Table of formation energy, shear modulus and minimum optical phonon frequency for crystals of space group Pmm2 that contain antimony

For 16 crystals of space group Pmm2 that contain antimony, the formation energy, shear modulus and minimum optical phonon frequency were calculated with PET-MAD-S 1.6, using UPET, and are collected in the table below.

<table>
<tr><th>crystal</th><th>formation energy (eV/atom)</th><th>shear modulus (GPa)</th><th>min. optical phonon at Γ (cm⁻¹)</th></tr>
<tr><td>AlGa3In2Sb6</td><td>-0.226</td><td>25.23</td><td>38</td></tr>
<tr><td>GaIn3Sb3As</td><td>-0.243</td><td>23.98</td><td>40</td></tr>
<tr><td>AlGa7Sb8</td><td>-0.239</td><td>28.05</td><td>45</td></tr>
<tr><td>AlGaIn2Sb4</td><td>-0.227</td><td>23.27</td><td>45</td></tr>
<tr><td>Ga2In2Sb3As</td><td>-0.245</td><td>25.43</td><td>46</td></tr>
<tr><td>Ca2Li2SbAs</td><td>-1.012</td><td>25.84</td><td>48</td></tr>
<tr><td>AlInSbAs</td><td>-0.331</td><td>26.12</td><td>59</td></tr>
<tr><td>AlGa3SbAs3</td><td>-0.417</td><td>38.11</td><td>62</td></tr>
<tr><td>Ga4SbAsP2</td><td>-0.383</td><td>41.13</td><td>64</td></tr>
<tr><td>Al3InSbP3</td><td>-0.475</td><td>35.56</td><td>64</td></tr>
<tr><td>Al4SbAs2P</td><td>-0.525</td><td>37.73</td><td>72</td></tr>
<tr><td>ZnGeSbP</td><td>-0.097</td><td>30.74</td><td>74</td></tr>
<tr><td>AlIn3SbN3</td><td>-0.087</td><td>41.26</td><td>75</td></tr>
<tr><td>AlGaSbN</td><td>-0.227</td><td>36.98</td><td>94</td></tr>
<tr><td>AlBSbAs</td><td>0.076</td><td>48.80</td><td>114</td></tr>
<tr><td>B4SbAsP2</td><td>-0.109</td><td>123.32</td><td>135</td></tr>
</table>

- The minimum optical phonon frequency ranges from 38 cm⁻¹ for AlGa3In2Sb6 to 135 cm⁻¹ for B4SbAsP2.
- The shear modulus mostly follows the minimum optical phonon frequency: crystals with a higher minimum optical phonon frequency generally show a higher shear modulus.
- An exception can be seen in ZnGeSbP and AlGa3SbAs3. With a minimum optical phonon frequency of 74 cm⁻¹ against 62 cm⁻¹, ZnGeSbP has the higher minimum optical phonon frequency, and still its shear modulus is lower: 30.74 GPa against 38.11 GPa for AlGa3SbAs3.
- A mean minimum optical phonon frequency of 52 cm⁻¹ is found for the 7 crystals that contain indium, against 79 cm⁻¹ for the remaining ones.